For 21 crystals of three elements, the formation energy, volume per atom and effective hole mass given below were calculated with PBEsol using the unnamed code. The mean atomic mass is given by the composition alone and requires no calculation of the crystal.

| crystal | formation energy (eV/atom) | volume per atom (Å³) | hole mass (mₑ) | mean atomic mass (u) |
|---|---|---|---|---|
| MnWO4 (P2/c) | −1.98 | 11.19 | 0.87 | 50.46 |
| MgZn4O5 (I-4m2) | −1.70 | 11.79 | 0.63 | 36.58 |
| YTaO4 (P2/c) | −3.34 | 12.09 | 1.83 | 55.64 |
| TaNb5O15 (P1) | −2.70 | 12.71 | 2.04 | 42.16 |
| ScNbO4 (I-4m2) | −3.13 | 13.01 | 1.85 | 33.64 |
| Al2SnO4 (Ama2) | −2.50 | 13.97 | 1.66 | 33.81 |
| MgSiO3 (Ibam) | −2.82 | 14.09 | 2.14 | 20.08 |
| W2SO5 (P4mm) | −1.81 | 17.78 | 1.30 | 59.97 |
| Ga5AsP4 (I-4) | −0.39 | 20.58 | 0.18 | 54.74 |
| BeHg2S3 (Imm2) | −0.46 | 20.87 | 0.22 | 84.40 |
| Ga5InP6 (Cm) | −0.37 | 20.92 | 0.20 | 54.11 |
| CaSiP2 (I-42d) | −0.69 | 20.93 | 0.38 | 32.53 |
| CaLa2S4 (I-42d) | −2.25 | 22.42 | 0.80 | 63.73 |
| MgHgS2 (I-42d) | −0.81 | 23.85 | 0.46 | 72.25 |
| LaNiBi (half-Heusler) | −0.70 | 24.26 | 0.18 | 135.53 |
| Zn4PbSe5 (R3m) | −0.56 | 24.83 | 0.42 | 86.36 |
| Ca3SnSe4 (Pmmm) | −1.63 | 25.81 | 0.25 | 69.35 |
| MnCd3Se4 (Pmm2) | −0.49 | 26.89 | 0.26 | 88.51 |
| Cd3Se2S (Cc) | −0.59 | 26.92 | 0.18 | 87.87 |
| In2TeS (Pmn2_1) | −0.36 | 27.45 | 0.47 | 97.32 |
| Na2Ag7P3 (C2/m) | 0.10 | 28.53 | 0.64 | 74.50 |

A close match in effective hole mass between MgZn4O5 (0.63 mₑ) and Na2Ag7P3 (0.64 mₑ) does not extend to the formation energy, which is −1.70 eV/atom and 0.10 eV/atom respectively. Where the effective hole mass is larger, the formation energy is usually lower.

Take Na2Ag7P3 and LaNiBi. The effective hole mass of Na2Ag7P3 is larger, 0.64 mₑ against 0.18 mₑ, but its formation energy, 0.10 eV/atom, is higher than that of LaNiBi, −0.70 eV/atom. The 8 crystals that contain oxygen have a mean effective hole mass of 1.54 mₑ. For the others, the mean is 0.36 mₑ.